Here you'll find 8 point defects in crystals that contain caesium. For each, the gap between filled and empty levels, maximum shift of a host atom and outward shift of the neighbours were calculated with PBE in the unnamed code.

| crystal | crystal structure | defect | gap between filled and empty levels (eV) | max. shift of a host atom (Å) | mean outward shift of neighbours (Å) |
|---|---|---|---|---|---|
| CsAgO | I4/mmm | Cs-on-Ag antisite, cell of 36 atoms | 1.296 | 0.53 | 0.5 |
| CsCu2Br3 | Cmcm | Cs vacancy, cell of 23 atoms | 0.000 | 0.43 | 0.0 |
| Cs2SnI6 | Fm-3m | Sn vacancy, cell of 35 atoms | 0.000 | 0.12 | 0.0 |
| Cs2SnCl6 | Fm-3m | Sn vacancy, cell of 35 atoms | 0.762 | 1.95 | -0.4 |
| CsLaZnTe3 | Cmcm | Te-on-Zn antisite, cell of 36 atoms | 0.777 | 0.53 | 0.4 |
| CsBi | P2_1/c | Bi vacancy (site 3 of 4), cell of 31 atoms | 0.000 | 0.43 | 0.2 |
| Cs2PtCl6 | Fm-3m | Pt vacancy, cell of 35 atoms | 0.596 | 1.94 | -0.2 |
| CsRbNi2Cl6 | P-6m2 | Cl vacancy (site 1 of 2), cell of 29 atoms | 0.177 | 0.19 | 0.1 |

Crystals with a larger maximum shift of a host atom tend to have a larger gap between filled and empty levels as well. Compare the Sn vacancy in Cs2SnCl6 with the Cs-on-Ag antisite in CsAgO. Although the maximum shift of a host atom of the Sn vacancy in Cs2SnCl6 is larger (1.95 Å against 0.53 Å), its gap between filled and empty levels is smaller, at 0.762 eV against 1.296 eV.